We ran HSE06 in the unnamed code on 14 crystals of space group R3c. What came out is the band gaps you see in the table. We didn't relax the structures in this step. They'd been relaxed with PBEsol before. The mean atomic mass isn't a calculated result. It follows straight from the formula.

```
crystal  band gap (eV)  mean atomic mass (u)
MgPbO3            2.06                    56
AlBiO3            3.96                    57
ScAlO3            6.71                    24
ScGaO3            5.70                    33
SrHgCl3           0.00                    79
VMnO3             0.00                    31
MgSiO3            7.41                    20
MgTiO3            5.15                    24
SrHgF3            0.00                    69
SrHgBr3           0.00                   106
GaInO3            3.41                    47
RuBiO3            0.00                    72
NaTaO3            4.29                    50
YScO3             6.32                    36
```

Now group them. Crystals that contain strontium: 3 of them, mean band gap 0.00 eV. All the others: mean band gap 4.09 eV. Put the mean atomic mass next to the band gap. Mostly, when one goes up, the other goes down. But look at AlBiO3 and VMnO3. AlBiO3 has the higher mean atomic mass, 57 u against 31 u. Yet its band gap is larger: 3.96 eV against 0.00 eV.